For 10 crystals that contain fluorine, the Fermi velocity, net spin moment per atom, density and mean nearest-neighbour distance were calculated with PBEsol using VASP 6.6.1. The results are tabulated below.

```
crystal          mean Fermi velocity (×10⁵ m/s)  net moment per atom (μB)  density (g/cm³)  mean nearest-neighbour distance (Å)
SrEuNF (R3m)                              1.118                       1.7             6.46                               2.5250
Co2NF (R3m)                               2.170                       0.5             5.82                               1.8470
VTeF2 (P4/mmm)                            2.580                       0.3             4.70                               2.0873
Mn2NF (R-3m)                              2.109                       1.0             5.85                               1.9062
EuF2 (fluorite)                           0.838                       2.3             6.63                               2.4901
LaPrCF (R3m)                              0.928                       0.5             7.30                               2.5510
Mn2PF (R-3m)                              3.074                       1.8             4.99                               2.3390
Fe2NF (R3m)                               1.759                       0.8             5.59                               1.8512
Ni2NF (R3m)                               1.833                       0.1             5.67                               1.8276
Fe2NF (R-3m)                              2.250                       0.7             5.85                               1.9017
```

Mn2PF had the highest Fermi velocity, at 3.074 ×10⁵ m/s, and EuF2 the lowest, at 0.838 ×10⁵ m/s. Crystals with a higher density mostly had a lower Fermi velocity. Against this, Fe2NF (R-3m) had a higher density than Fe2NF (R3m) (5.85 g/cm³ and 5.59 g/cm³), while its Fermi velocity was higher (2.250 ×10⁵ m/s and 1.759 ×10⁵ m/s).